Results for films that contain lithium: mean nearest-neighbour distance and surface energy

Below are the mean nearest-neighbour distance and surface energy of 13 films that contain lithium, all calculated with PET-OMat-S using UPET.

| crystal | crystal structure | film | mean nearest-neighbour distance (Å) | surface energy (J/m²) |
|---|---|---|---|---|
| LiAuO(100) | I4/mmm | 13.8 Å | 2.005 | 1.634 |
| LiZn(111) | Fd-3m | 14.0 Å | 2.610 | 1.211 |
| LiNiO2(100) | C2/m | 4.8 Å | 1.853 | 1.118 |
| Li2CrO3(010) | Cc | 12.7 Å | 1.861 | 0.813 |
| LiAl(110) | Fd-3m | 20.2 Å | 2.726 | 0.718 |
| LiCrSeS(11-20) | R3m | 7.2 Å | 2.365 | 0.717 |
| LiMnAs(100) | P4/nmm | 9.6 Å | 2.437 | 0.710 |
| Li3Mg2(010) | C2/m | 9.6 Å | 2.924 | 0.548 |
| Li2VAlO4(100) | Pmmn | 4.0 Å | 1.880 | 0.537 |
| Na2LiNi3O6(001) | P-1 | 6.2 Å | 2.006 | 0.518 |
| Li2CdSiGe2(11-20) | R3m | 8.7 Å | 2.555 | 0.420 |
| LiCuS(101) | P4_2/mmc | 12.7 Å | 2.325 | 0.252 |
| Li2CO3(001) | C2/c | 11.5 Å | 1.493 | 0.167 |

- In this set, LiAuO(100) has the highest surface energy and Li2CO3(001) the lowest surface energy, with values of 1.634 J/m² and 0.167 J/m².
- In this table, the mean nearest-neighbour distance and the surface energy show no clear relation.
- A pair with almost equal mean nearest-neighbour distance is LiAuO(100) and Na2LiNi3O6(001), at 2.005 Å and 2.006 Å. Their surface energy differs clearly, at 1.634 J/m² and 0.518 J/m².